Using PET-OMat-S in UPET, the elastic constants C13 were calculated for 13 crystals that contain zirconium, and the results are tabulated below. Unlike the other columns, the mean atomic mass comes from the formula alone.

```
crystal     structure  mean atomic mass (u)  C13 (GPa)
Zr2HfCN2         P3m1                  66.8        147
ZrWB4           P-6m2                  53.1        135
ZrTiC2          P-3m1                  40.8        119
Zr2Pd          I4/mmm                  96.3         98
Zr2Si3C5         P3m1                  32.7         83
Ba2ZrHfO6      P4/mmm                  64.0         83
ZrTiSi         P4/nmm                  55.7         78
Zr3Hf2Al          R32                 109.6         75
ZrInNiAu         P4mm                 115.4         72
ZrSi5C6          P3m1                  25.3         61
SrZrPd2As2        R3m                  90.3         48
ZrSeS             R3m                  67.4         20
BaZrS3       P6_3/mmc                  64.9         13
```

Of all the entries, Zr2HfCN2 has the highest elastic constant C13, at 147 GPa. The lowest elastic constant C13, 13 GPa, is found for BaZrS3. Sorting by elastic constant C13 does not bring the mean atomic mass into any clear order.